**Effective hole mass, band gap, effective electron mass and formation energy across crystals that contain sodium**

The numbers below are calculated, not measured: effective hole mass, band gap, effective electron mass and formation energy for 14 crystals that contain sodium, obtained with PBEsol in VASP.

```
crystal             structure  hole mass (mₑ)  band gap (eV)  electron mass (mₑ)  formation energy (eV/atom)
BaNaF3       cubic perovskite           1.980          6.091                0.65                     -3.2952
NaLaSO                 P4/nmm           0.750          3.157                0.47                     -2.3562
NaAlS2               I4_1/amd           0.453          2.076                0.55                     -1.0785
KNaLi2Te2                Pccm           0.538          2.263                0.23                     -1.0204
NaAgIBr                   R3m           0.781          1.827                0.23                     -0.9261
Na3AsSe3                  R3c           1.072          1.655                0.91                     -0.7660
NaCu2Br3                 Cmcm           1.792          1.363                0.31                     -0.7430
NaIn2AgSe4                I-4           0.255          0.568                0.09                     -0.5579
NaLaW2Se8                 I-4           0.940          0.480                0.96                     -0.5445
Na4MgZn3As4             I-42m           0.143          0.482                0.06                     -0.4558
NaGa2TlTe4               I422           0.476          0.778                0.18                     -0.4524
KNa2As                Heusler           0.184          0.530                0.07                     -0.3618
CsNa2As               Heusler           0.188          0.577                0.07                     -0.2848
NaSbN2                   R-3m           1.733          1.625                0.19                     -0.0106
```

- Looking down the columns, crystals with a larger effective hole mass usually also show a larger effective electron mass.
- NaSbN2 and NaAlS2 go against the trend. The effective hole mass is larger for NaSbN2 (1.733 mₑ versus 0.453 mₑ), but the effective electron mass of NaSbN2 (0.19 mₑ) is smaller than that of NaAlS2 (0.55 mₑ).
- Likewise, NaCu2Br3 does not follow the pattern when compared with NaLaW2Se8. Its effective hole mass is larger, at 1.792 mₑ against 0.940 mₑ, while its effective electron mass, at 0.31 mₑ, is smaller than that of NaLaW2Se8, which is 0.96 mₑ.
- In this set, BaNaF3 has the largest effective hole mass, 1.980 mₑ, and Na4MgZn3As4 the smallest, 0.143 mₑ.
- Averaged over the 4 crystals that contain arsenic, the effective hole mass comes to 0.397 mₑ, compared with 0.970 mₑ for the remaining ones.

As a rule, band gaps from PBEsol come out smaller than those found by measurement.